This table holds calculated maximum zone-centre phonon frequency without LO shift, Young's modulus, volume per atom and bulk modulus for 11 crystals of space group Pmm2 that contain nickel. The method is SevenNet-0, and the program is SevenNet.

| crystal | max. phonon at Γ, no LO shift (cm⁻¹) | Young's modulus (GPa) | volume per atom (Å³) | bulk modulus (GPa) |
|---|---|---|---|---|
| Al6Ni3Rh2Ru | 375.86 | 109.8 | 12.9 | 170.5 |
| NiIrSi2 | 365.86 | 157.8 | 12.8 | 229.6 |
| VMnNi6 | 292.10 | 174.9 | 11.1 | 186.4 |
| Ni3Ir | 264.02 | 192.8 | 11.9 | 244.9 |
| FeCoNi2 | 263.54 | 129.6 | 11.0 | 148.5 |
| CoNi2Pt | 253.46 | 190.6 | 12.2 | 226.4 |
| CoNi2Cu | 245.61 | 159.8 | 11.1 | 190.8 |
| NiCu5AgPt | 234.95 | 116.3 | 12.9 | 152.3 |
| NiCu5Sn2 | 209.41 | 64.5 | 14.1 | 121.3 |
| Fe2Ni2AuPt3 | 197.50 | 141.9 | 13.8 | 176.8 |
| NiAu2Pd3Sn2 | 162.07 | 24.1 | 16.9 | 136.3 |

The volume per atom is largest for NiAu2Pd3Sn2, at 16.9 Å³, and smallest for FeCoNi2, at 11.0 Å³. A higher Young's modulus tends to go with a smaller volume per atom. Compare CoNi2Pt with FeCoNi2. With 190.6 GPa, CoNi2Pt has the higher Young's modulus (against 129.6 GPa), yet its volume per atom of 12.2 Å³ is larger than the 11.0 Å³ of FeCoNi2. The 3 crystals that contain cobalt have a mean volume per atom of 11.4 Å³. The others average 13.3 Å³.

Whether each of these crystals can be made is not shown by such calculations, and some are known only on paper.